Table of formation energy, band gap and effective electron mass for crystals that contain niobium

Below are the formation energy, band gap and effective electron mass of 11 crystals that contain niobium. Each value was computed with PBE in VASP.

```
crystal      structure  formation energy (eV/atom)  band gap (eV)  electron mass (mₑ)
Na2TaNbSe6          R3                       -0.72           0.65                0.47
NbInGe2O6         Amm2                       -1.73           2.36                0.83
NbInSn2O6         Amm2                       -1.79           1.94                0.80
NbInPb2O6         Amm2                       -1.81           2.68                0.80
Mg4NbInO8          I-4                       -2.41           2.68                0.42
NbVO5             P2/m                       -2.45           1.02                1.25
Ta2NbPO10         Amm2                       -2.51           3.21                2.00
BaTa2Nb2O11       R-3m                       -2.81           2.55                0.89
Sr4Nb2O9         P-3m1                       -2.89           3.02                0.83
YNbO4             Imm2                       -3.09           3.85                1.17
Sc6TaNbO14          C2                       -3.25           3.10                1.57
```

As a rule, a higher formation energy goes with a smaller effective electron mass, though not in every case. The tendency does not hold for NbInGe2O6 and Mg4NbInO8. The formation energy of NbInGe2O6, -1.73 eV/atom, is higher than that of Mg4NbInO8, -2.41 eV/atom, but its effective electron mass, 0.83 mₑ, is larger than the 0.42 mₑ of Mg4NbInO8. Similar formation energies do not imply similar effective electron masses. Mg4NbInO8 has a formation energy of -2.41 eV/atom and NbVO5 one of -2.45 eV/atom, yet their effective electron masses are 0.42 mₑ and 1.25 mₑ. Ta2NbPO10 has the largest effective electron mass in the table (2.00 mₑ). The smallest effective electron mass is found for Mg4NbInO8 (0.42 mₑ).